The distance to the site's neighbours and density of states near the Fermi level of point defects in crystals that contain selenium from calculation

Below are the distance to the site's neighbours and density of states near the Fermi level of 7 point defects in crystals that contain selenium, obtained from PBEsol calculations in SIESTA 5.4.2.

```
crystal     crystal structure                                          defect  mean distance to neighbours (Å)  DOS within 0.4 eV of the Fermi level (states/eV per atom)
Cd2SeS                   R-3m                                        14.3% Br                           2.9423                                                      0.071
ZrTeSe                      –                                  8.33% Y, sheet                           2.9155                                                      0.188
TaSn3Se8                    –               In-doped, sheet, cell of 24 atoms                           2.7879                                                      0.217
Zn2GaCuSe4                R3m  25% Al, +1% biaxial strain in the (0001) plane                           2.4857                                                      0.306
VAgSeO                   Pmm2                                           25% N                           1.8262                                                      0.444
PdTeSe                   P3m1                                           25% I                           2.7258                                                      0.495
CuSe2                    Pnnm                                         12.5% S                           2.3785                                                      0.495
```

Cd2SeS with 14.3% Br has the largest distance to the site's neighbours in the table, at 2.9423 Å, and VAgSeO with 25% N the smallest, at 1.8262 Å. Crystals with a higher density of states near the Fermi level tend to have a smaller distance to the site's neighbours. One departure from this trend concerns PdTeSe with 25% I and VAgSeO with 25% N. Although the density of states near the Fermi level of PdTeSe with 25% I is higher (0.495 states/eV per atom versus 0.444 states/eV per atom), its distance to the site's neighbours is larger (2.7258 Å versus 1.8262 Å).